Calculated outward shift of the neighbours, maximum shift of a host atom and maximum gap near the Fermi level of sulfur vacancies

The following data cover 13 sulfur vacancies. For each crystal they give the outward shift of the neighbours, maximum shift of a host atom and maximum gap near the Fermi level, calculated with PBEsol in GPAW.

| crystal | crystal structure | defect | mean outward shift of neighbours (Å) | max. shift of a host atom (Å) | max. gap near the Fermi level (eV) |
|---|---|---|---|---|---|
| NaS | P6_3/mmc | S vacancy, cell of 31 atoms | -0.329 | 0.3 | 1.4 |
| Zn5CdS6 | P3m1 | S vacancy (site 6 of 6), cell of 35 atoms | -0.300 | 0.6 | 1.6 |
| Al2SeS | – | S vacancy, sheet, cell of 35 atoms | -0.214 | 0.3 | 1.2 |
| As2S3 | – | S vacancy (site 2 of 2), sheet, cell of 29 atoms | -0.199 | 0.8 | 1.9 |
| Zr2HfS6 | P-3m1 | S vacancy (next to 1 Hf, 3 S and 3 Zr), cell of 35 atoms | -0.176 | 0.7 | 0.3 |
| CsGaS2 | C2/c | S vacancy, cell of 31 atoms | -0.166 | 0.3 | 2.3 |
| GeS | R3m | S vacancy, cell of 31 atoms | -0.152 | 0.4 | 0.3 |
| MoS2 | – | S vacancy, sheet, cell of 35 atoms | -0.008 | 0.1 | 1.0 |
| MoSeS | – | S vacancy, sheet, cell of 35 atoms | -0.004 | 0.1 | 1.0 |
| BaNa2S2 | P-3m1 | S vacancy, cell of 29 atoms | 0.010 | 0.1 | 1.8 |
| AlCuS2 | I-42d | S vacancy, cell of 31 atoms | 0.063 | 0.5 | 1.8 |
| CdHgTeS | R3m | S vacancy, cell of 27 atoms | 0.068 | 1.0 | 0.5 |
| LiGaS2 | Pna2_1 | S vacancy (site 2 of 2), cell of 31 atoms | 0.093 | 0.9 | 2.4 |

No systematic trend links the maximum gap near the Fermi level to the outward shift of the neighbours in this set.